I computed the density and mean nearest-neighbour distance for 13 crystals of two elements with PET-MAD-S 1.6, using UPET, and collect the results in the following table.

```
crystal	density (g/cm³)	mean nearest-neighbour distance (Å)
Pt9Mo (P-6m2)	19.850	2.75
ZrW2 (cubic Laves)	13.641	2.86
PtRu9 (P-6m2)	13.388	2.63
TaMo3 (Cmmm)	11.972	2.73
ThPd (Pnma)	11.635	2.98
Pd3As (I-4)	10.690	2.49
HfTi2 (C2/m)	7.821	2.95
Ge5Sn3 (R3m)	5.402	2.56
LuF3 (ReO3 type)	5.022	2.12
GaF3 (R-3c)	4.596	1.89
CdP2 (P4_32_12)	4.130	2.29
AlAs (P6_3/mmc)	3.848	2.46
SiO2 (Pna2_1)	2.271	1.61
```

The density ranges from 2.271 g/cm³ for SiO2 up to 19.850 g/cm³ for Pt9Mo. In most cases, the crystal with the larger mean nearest-neighbour distance also has the higher density.

Not every pair follows this. For HfTi2 the mean nearest-neighbour distance is 2.95 Å and for PtRu9 it is 2.63 Å, so HfTi2 has the larger mean nearest-neighbour distance, yet the density of HfTi2, 7.821 g/cm³, is lower than that of PtRu9, 13.388 g/cm³. The mean nearest-neighbour distance is nearly the same for Pt9Mo and TaMo3 (2.75 Å and 2.73 Å), yet their densities differ clearly: 19.850 g/cm³ and 11.972 g/cm³.